Calculated density and formation energy for crystals that contain molybdenum

The table below gives the density and formation energy of 15 crystals that contain molybdenum, calculated with SevenNet-l3i5 in SevenNet.

```
crystal	structure	density (g/cm³)	formation energy (eV/atom)
Fe5Mo3	Im-3m	9.364	0.0558
NiMo	P2/m	9.652	0.0152
TaNbW5Mo	R3m	16.193	-0.0947
TaNbW2Mo2	Aem2	13.781	-0.1104
NbMoAs2	P-6m2	8.108	-0.1682
TaNb2Co7Mo3	R3m	10.329	-0.1890
TaWMo2P4	P-6m2	7.757	-0.2260
AlMo6Si	Pm-3	8.653	-0.3230
MoN	P6_3mc	8.900	-0.4325
WMoSi4	P2_1/m	7.947	-0.4391
Cr2MoN3	P-62m	7.520	-0.4559
Co2Mo3Si3	Cmcm	7.748	-0.4578
Ti2WMoC4	C2/m	8.532	-0.4918
FeMoP2	P-3m1	6.530	-0.5570
MoP	NiAs type	7.289	-0.5793
```

As a rule, though not without exceptions, the crystals with a higher formation energy are also those with a higher density. One departure from the trend involves Fe5Mo3 and TaNbW2Mo2. The formation energy is 0.0558 eV/atom for Fe5Mo3 and -0.1104 eV/atom for TaNbW2Mo2, whereas the density is 9.364 g/cm³ and 13.781 g/cm³ respectively, so the density of Fe5Mo3 is lower despite its higher formation energy. Among the crystals that contain niobium, 4 in all, the mean density comes to 12.103 g/cm³, whereas the other entries give a mean of 8.172 g/cm³. Of the crystals listed, TaNbW5Mo has the highest density, at 16.193 g/cm³, and FeMoP2 the lowest density, at 6.530 g/cm³.